### Computed density of states near the Fermi level and Fermi velocity for crystals that contain cobalt

The density of states near the Fermi level and Fermi velocity shown here for 10 crystals that contain cobalt were not measured but calculated, with AM05 as implemented in SIESTA. The atomic positions and cell shapes were taken from an earlier relaxation with PBEsol. Values of the mean atomic mass were taken from the chemical formula and did not come from the calculations.

\begin{tabular}{lrrr}
\hline
crystal & mean atomic mass (u) & DOS within 0.2 eV of the Fermi level (states/eV per atom) & mean Fermi velocity (×10⁵ m/s) \\
\hline
CoSi2 (fluorite) & 38.4 & 0.343 & 7.5 \\
MnCo2Si (Heusler) & 50.2 & 0.319 & 4.9 \\
Al3Co (R-3m) & 35.0 & 0.529 & 4.8 \\
Al2Co (P-3m1) & 37.6 & 0.636 & 4.4 \\
Ta2CoCu (P4/mmm) & 121.1 & 0.908 & 4.2 \\
Hf2CoCu (P4/mmm) & 119.9 & 0.818 & 3.9 \\
CoNi (R-3m) & 58.8 & 1.083 & 3.4 \\
CoSe (NiAs type) & 69.0 & 0.950 & 3.2 \\
FeCo (P2\_1/m) & 57.4 & 0.934 & 3.2 \\
CrCo2Si (Heusler) & 49.5 & 0.620 & 1.7 \\
\hline
\end{tabular}

The Fermi velocity was highest for CoSi2, at 7.5 ×10⁵ m/s, and lowest for CrCo2Si, at 1.7 ×10⁵ m/s. On the whole, the Fermi velocity decreased as the density of states near the Fermi level increased, so that crystals with a higher density of states near the Fermi level mostly had a lower Fermi velocity. This did not hold for Ta2CoCu and CrCo2Si. The density of states near the Fermi level of Ta2CoCu, 0.908 states/eV per atom, exceeded that of CrCo2Si, 0.620 states/eV per atom, but the Fermi velocity of Ta2CoCu was higher, at 4.2 ×10⁵ m/s against 1.7 ×10⁵ m/s.